**Computed bulk modulus and density for crystals of space group Pmm2**

Here are the bulk modulus and density of 14 crystals of space group Pmm2. None of these values is taken from experiment: each comes from my own GFN1-xTB calculation in tblite.

```
crystal,bulk modulus (GPa),density (g/cm³)
VW2MoS8,52.51,6.4
NbWMo2S8,54.01,5.9
NbW2MoS8,56.46,6.6
AlGa3SbAs3,59.39,4.9
TaW2MoS8,60.63,7.3
Al2Ga2SbAs3,61.48,4.7
Ga4SbAsP2,62.77,4.6
Ge5Sn7,64.14,5.7
AlGa3SbAsP2,64.48,4.3
In6AsP5,65.01,4.7
Al5GaAs5P,66.17,3.9
Al3In3AsP5,68.05,3.8
Si5Sn3,74.70,4.0
Si2GeSn,76.82,4.2
```

In this table Si2GeSn has the highest bulk modulus, 76.82 GPa, and VW2MoS8 the lowest, 52.51 GPa. In most cases, the crystal with the higher density has the lower bulk modulus. Not every pair follows this. For TaW2MoS8 the density is 7.3 g/cm³ and for NbWMo2S8 it is 5.9 g/cm³, so TaW2MoS8 has the higher density, yet the bulk modulus of TaW2MoS8, 60.63 GPa, is higher than that of NbWMo2S8, 54.01 GPa. Likewise, Ge5Sn7 has a higher density than Al2Ga2SbAs3 (5.7 g/cm³ against 4.7 g/cm³), but I find its bulk modulus to be higher: 64.14 GPa against 61.48 GPa. I find a steady rise in the bulk modulus as one element is replaced by the next heavier one in its group: VW2MoS8 52.51 GPa, NbW2MoS8 56.46 GPa, TaW2MoS8 60.63 GPa.